# Computed mean nearest-neighbour distance, formation energy and minimum direct gap: crystals that contain silver

In this example we computed the mean nearest-neighbour distance, formation energy and minimum direct gap of 8 crystals that contain silver. Every calculation used SG4 and was run in VASP.

| crystal | structure | mean nearest-neighbour distance (Å) | formation energy (eV/atom) | minimum direct gap (eV) |
|---|---|---|---|---|
| LiAl2AgTe4 | I-4 | 2.65 | -0.42 | 1.825 |
| AlAgSeS | I2_12_12_1 | 2.36 | -0.60 | 1.521 |
| AlAgS2 | P-4m2 | 2.33 | -0.65 | 1.488 |
| NaAl2AgTe4 | I-4 | 2.68 | -0.37 | 1.467 |
| Al2CuAgTe4 | I-4 | 2.60 | -0.24 | 1.101 |
| Zn2GaAgTe4 | I-42m | 2.64 | -0.27 | 0.790 |
| AlAgSe2 | P-4m2 | 2.46 | -0.49 | 0.705 |
| AlAgTe2 | P-4m2 | 2.67 | -0.21 | 0.610 |

The mean nearest-neighbour distance was largest for NaAl2AgTe4 at 2.68 Å and smallest for AlAgS2 at 2.33 Å. The mean nearest-neighbour distance and the formation energy tended to move together. Crystals whose mean nearest-neighbour distance was larger mostly had a formation energy that was higher. The trend did not hold for every pair. LiAl2AgTe4 had the larger mean nearest-neighbour distance (2.65 Å against 2.60 Å), yet its formation energy (-0.42 eV/atom) was lower than that of Al2CuAgTe4 (-0.24 eV/atom). For the series AlAgS2 2.33 Å, AlAgSe2 2.46 Å, AlAgTe2 2.67 Å, we replaced one element by the next one down its group. The mean nearest-neighbour distance went up at every step.